For 13 crystals of space group P4/mmm we have calculated the density and volume per atom with PBEsol, using VASP 6.6.1, and the results are collected in the following table. Only the mean atomic mass stands apart from the calculated values, because it is determined by the formula.

| crystal | density (g/cm³) | volume per atom (Å³) | mean atomic mass (u) |
|---|---|---|---|
| TaVN2 | 11.2 | 9.62 | 64.98 |
| CdPd | 11.0 | 16.58 | 109.41 |
| ZrTi | 5.9 | 19.46 | 69.55 |
| MgCd | 5.5 | 20.64 | 68.36 |
| BaPd2As2 | 7.8 | 21.18 | 100.00 |
| LiTiCl5 | 2.6 | 21.53 | 33.15 |
| Ag3BiSb2 | 9.6 | 22.28 | 129.35 |
| LuHf | 12.3 | 23.87 | 176.73 |
| Y2HgSe4 | 6.8 | 24.31 | 99.18 |
| Tl2GeSe4 | 7.0 | 27.01 | 113.90 |
| NaBi | 6.9 | 27.73 | 115.98 |
| LaBi | 9.3 | 30.91 | 173.94 |
| Ba | 4.0 | 57.37 | 137.33 |

Of the crystals in the table, Ba has the largest volume per atom, 57.37 Å³, and TaVN2 the smallest, 9.62 Å³. In most cases, a crystal with a larger volume per atom also has a higher mean atomic mass, though this should be read as a tendency rather than a strict rule. LiTiCl5 is one case that doesn't fit. Its volume per atom of 21.53 Å³ is larger than the 16.58 Å³ of CdPd. Its mean atomic mass of 33.15 u is lower than the 109.41 u of CdPd. The crystals NaBi and LuHf also go against the tendency. With 27.73 Å³ against 23.87 Å³, NaBi has the larger volume per atom of the two, but its mean atomic mass (115.98 u) is lower than the 176.73 u of LuHf. A similar volume per atom does not guarantee a similar mean atomic mass. For LuHf and Y2HgSe4 the volume per atom is 23.87 Å³ and 24.31 Å³, but the mean atomic mass is 176.73 u and 99.18 u.